The table lists the electron affinity and band gap of 10 films that contain gallium, as calculated with HSE06@PBE in GPAW 26.7.0. Before the values were calculated, the structures were relaxed with PBEsol.

```
crystal	crystal structure	film	electron affinity (eV)	band gap (eV)
Al2GaAs3(11-20)	P3m1	6.0 Å	4.770	0.86
LiGaO2(001)	P4_12_12	9.6 Å	3.317	4.38
Ga2SiGeO7(010)	Cm	8.2 Å	4.428	4.64
Ga3AsP2(110)	Cmc2_1	11.4 Å	3.626	2.02
AlGaBP3(010)	Imm2	7.2 Å	4.455	0.97
AlGa5P6(010)	Cm	5.8 Å	4.908	1.02
GaP(11-20)	wurtzite	11.5 Å	3.644	2.17
Ga2Se3(0001)	P6_122	9.6 Å	4.235	2.10
GaHO2(010)	Pnma	4.5 Å	5.291	4.57
GaAlAs2(11-20)	R3m	12.1 Å	3.944	1.55
```

The band gap does not follow the electron affinity in any clear way here. Although Ga2SiGeO7(010) and AlGaBP3(010) have almost equal electron affinities (4.428 eV and 4.455 eV), their band gaps are clearly different, at 4.64 eV and 0.97 eV.